### Computed density and mean nearest-neighbour distance of crystals that contain indium

The table lists the density and mean nearest-neighbour distance of 8 crystals that contain indium, calculated with PBEsol in VASP. We obtain the mean atomic mass from the formula, not from the calculations.

\begin{tabular}{lrrr}
\hline
crystal & mean atomic mass (u) & density (g/cm³) & mean nearest-neighbour distance (Å) \\
\hline
Al2GaInS6 (Cm) & 43 & 3.603 & 2.31 \\
AlIn5Sb2As4 (C222) & 95 & 5.412 & 2.61 \\
In4SeSO4 (Pmmm) & 63 & 6.064 & 2.26 \\
Mg2InPd (F-43m) & 67 & 6.226 & 2.86 \\
InSb2 (P6/mmm) & 119 & 7.387 & 3.10 \\
Ba2InBiO6 (P4/mmm) & 69 & 7.614 & 2.27 \\
In4Sn3Pb (I-42m) & 128 & 7.834 & 3.01 \\
NbInNi2 (P4/mmm) & 81 & 9.131 & 2.63 \\
\hline
\end{tabular}

In4SeSO4 shows the smallest mean nearest-neighbour distance, 2.26 Å, and InSb2 the largest, 3.10 Å. In most pairs of crystals, the one with the higher mean atomic mass also has the larger mean nearest-neighbour distance. Compare AlIn5Sb2As4 with Mg2InPd: AlIn5Sb2As4 has the higher mean atomic mass (95 u versus 67 u) but the smaller mean nearest-neighbour distance (2.61 Å versus 2.86 Å).